# A table of volume per atom, bulk modulus and formation energy for crystals that contain phosphorus

We calculated the volume per atom, bulk modulus and formation energy of 10 crystals that contain phosphorus with PBE in VASP, and the results are listed below.

```
crystal	structure	volume per atom (Å³)	bulk modulus (GPa)	formation energy (eV/atom)
B6As2PN3	P31m	9.529	191	0.0373
FeP2	Pnnm	12.691	181	-0.5608
Ni3P2Cl2	C2/m	15.349	80	-0.3619
TaNbP2	Imm2	15.965	196	-0.9847
Hf2Ge2PI	P4mm	20.566	58	-0.5311
AlGa2P3	Imm2	20.873	78	-0.4891
HgSnPN	P3m1	21.897	64	0.4913
GaIn2As2P	Imm2	26.465	55	-0.2618
Al4Bi2SbP	P3m1	29.042	48	-0.0739
In2SbP	Pmn2_1	31.070	46	-0.1477
```

A larger volume per atom mostly goes with a lower bulk modulus in this table, although the trend is not strict. Not all crystals follow this pattern. The volume per atom is larger for TaNbP2 (15.965 Å³) than for FeP2 (12.691 Å³), whereas the bulk modulus of TaNbP2 (196 GPa) is higher than that of FeP2 (181 GPa). Of all the crystals in the table, TaNbP2 has the highest bulk modulus at 196 GPa, while In2SbP has the lowest bulk modulus at 46 GPa.